### Minimum direct gap, surface energy and mean nearest-neighbour distance in a set of films with (11-20) faces that contain sulfur

For 8 films with (11-20) faces that contain sulfur, the minimum direct gap, surface energy and mean nearest-neighbour distance were calculated with PBE, using the unnamed plane-wave code, and the results are collected in the following table.

```
crystal,crystal structure,film,minimum direct gap (eV),surface energy (J/m²),mean nearest-neighbour distance (Å)
KBiS2(11-20),R-3m,10.4 Å,1.2,0.42,2.84
NaBiS2(11-20),R-3m,16.3 Å,1.6,0.42,2.71
ZnS(11-20),wurtzite,7.7 Å,2.6,0.36,2.29
SnPbTeS(11-20),R3m,6.6 Å,0.7,0.33,2.74
Cd4SeS3(11-20),P3m1,8.5 Å,1.8,0.28,2.52
Cd3Hg2SeS4(11-20),R3m,4.2 Å,1.6,0.19,2.50
CdHgTeS(11-20),R3m,8.9 Å,1.0,0.10,2.58
Cd3TeS2(11-20),P-3m1,4.0 Å,2.1,0.08,2.52
```

The minimum direct gap ranges from 0.7 eV for SnPbTeS(11-20) to 2.6 eV for ZnS(11-20). On the whole, the crystals with the larger minimum direct gap are those with the smaller mean nearest-neighbour distance. Cd4SeS3(11-20) and Cd3Hg2SeS4(11-20) form an exception: with minimum direct gap values of 1.8 eV and 1.6 eV, the mean nearest-neighbour distance of Cd4SeS3(11-20) (2.52 Å) is larger than that of Cd3Hg2SeS4(11-20) (2.50 Å).